## Computed volume per atom and density for crystals of space group P4/nmm that contain fluorine

Calculated with PBE+D3 in SIESTA 5.4.2, the volume per atom and density of 6 crystals of space group P4/nmm that contain fluorine are summarized in the following table.

| crystal | volume per atom (Å³) | density (g/cm³) |
|---|---|---|
| BaIF | 28.5 | 5.50 |
| BaBrF | 25.0 | 5.23 |
| BaClF | 23.1 | 4.61 |
| Ag2BrF | 20.2 | 6.48 |
| BaSnF4 | 17.9 | 5.14 |
| LaOF | 16.0 | 6.01 |

Comparing the volume per atom with the density across the table reveals no clear trend. In terms of atomic quantities, the density equals the mean atomic mass over the volume per atom, and the product of this ratio, in u/Å³, with 1.6605 gives g/cm³.

A steady rise of the volume per atom is seen when one element is replaced by the next heavier one of its group: BaClF 23.1 Å³, BaBrF 25.0 Å³, BaIF 28.5 Å³. The volume per atom ranges from 16.0 Å³ for LaOF to 28.5 Å³ for BaIF.